# Crystals that contain copper compared by density, mean nearest-neighbour distance and maximum atomic spin moment

This table gives the density, mean nearest-neighbour distance and maximum atomic spin moment of 11 crystals that contain copper. The figures were calculated, using PBE within VASP.

| crystal | structure | density (g/cm³) | mean nearest-neighbour distance (Å) | max. spin moment of an atom (μB) |
|---|---|---|---|---|
| Mg3Cu4O7 | R3m | 4.381 | 1.967 | 0.357 |
| Cu2GeO4 | I4_1/amd | 5.298 | 1.840 | 0.501 |
| ZnCu3O4 | Imm2 | 5.852 | 1.983 | 0.551 |
| Zn4CuO5 | I-4m2 | 5.474 | 1.996 | 0.576 |
| Ni2CuO3 | Cmmm | 6.706 | 2.070 | 1.494 |
| CoCuPt | P3m1 | 13.319 | 2.570 | 1.810 |
| Co2Ni2CuPd | P3m1 | 9.367 | 2.487 | 1.821 |
| FeCu2SnSe4 | Fmm2 | 5.438 | 2.449 | 3.119 |
| Mn4Fe3Co4Ni4Cu | I4mm | 8.075 | 2.453 | 3.303 |
| MnCu2SnSe4 | Amm2 | 5.265 | 2.467 | 4.077 |
| GdGa2Cu | Cmmm | 7.816 | 2.613 | 6.822 |

Of the crystals listed, CoCuPt has the highest density (13.319 g/cm³) and Mg3Cu4O7 the lowest (4.381 g/cm³). There is a tendency, rather than a strict rule, for a larger mean nearest-neighbour distance to accompany a higher density. The trend does not hold for MnCu2SnSe4 and ZnCu3O4. Although the mean nearest-neighbour distance of MnCu2SnSe4 is larger (2.467 Å against 1.983 Å), its density of 5.265 g/cm³ is lower than the 5.852 g/cm³ of ZnCu3O4.

Calculations of this kind do not show whether all of these crystals can actually be made, and some of them exist only on paper.